Calculated lattice parameter c, density, mean nearest-neighbour distance and density of states near the Fermi level of crystals of space group P-6

Listed below are 6 crystals of space group P-6, each with its lattice parameter c, density, mean nearest-neighbour distance and density of states near the Fermi level as calculated with LDA in SIESTA.

```
crystal,c (Å),density (g/cm³),mean nearest-neighbour distance (Å),DOS within 0.2 eV of the Fermi level (states/eV per atom)
Ti3Co3Si2Ge,3.64,6.61,2.38,0.8
Ni3Mo3SiGe2,3.77,9.20,2.36,0.8
Co3Mo3SiGe2,3.70,9.29,2.36,1.3
Ru3Mo3SiGe2,3.87,9.94,2.45,1.0
Ru6SiGe2,3.80,10.49,2.40,0.8
Ir3Mo3SiGe2,3.89,13.24,2.43,0.9
```

The lattice parameter c ranges from 3.64 Å for Ti3Co3Si2Ge to 3.89 Å for Ir3Mo3SiGe2. As a rule, the lattice parameter c tends to be larger where the density is higher. One exception is Co3Mo3SiGe2: its density is higher than that of Ni3Mo3SiGe2 (9.29 g/cm³ against 9.20 g/cm³), yet its lattice parameter c, 3.70 Å, is smaller than that of Ni3Mo3SiGe2, 3.77 Å.

Not all of these crystals are necessarily makeable, and calculations of this kind do not settle the question. Some exist only on paper.